Sheets that contain selenium: electron affinity and ionisation energy

For 9 sheets that contain selenium, we calculated the electron affinity and ionisation energy with r2SCAN in VASP 6.6.1, and the results are collected in the table below. For the geometries, we relied on an earlier relaxation with rev-vdW-DF2.

```
crystal             form  electron affinity (eV)  ionisation energy (eV)
GeSe            4 layers                   3.676                     4.7
Ge2SeS          3 layers                   3.559                     4.9
Sc2Ge2Se5       2 layers                   4.885                     5.9
CrAgP2Se6       2 layers                   4.612                     5.5
WSe2        single layer                   3.534                     5.3
ZrSeS           2 layers                   5.258                     6.2
SnSe            2 layers                   3.458                     4.5
PtSnP2Se6       2 layers                   4.612                     5.6
GeSb2Te3Se  single layer                   4.654                     5.2
```

At 6.2 eV, the ionisation energy of ZrSeS is the highest in the table. That of SnSe, 4.5 eV, is the lowest. Crystals with a higher ionisation energy tend to have a larger electron affinity as well. One departure from this trend involves WSe2 and GeSe: although the ionisation energy of WSe2 is higher (5.3 eV versus 4.7 eV), its electron affinity, 3.534 eV, is smaller than that of GeSe, 3.676 eV.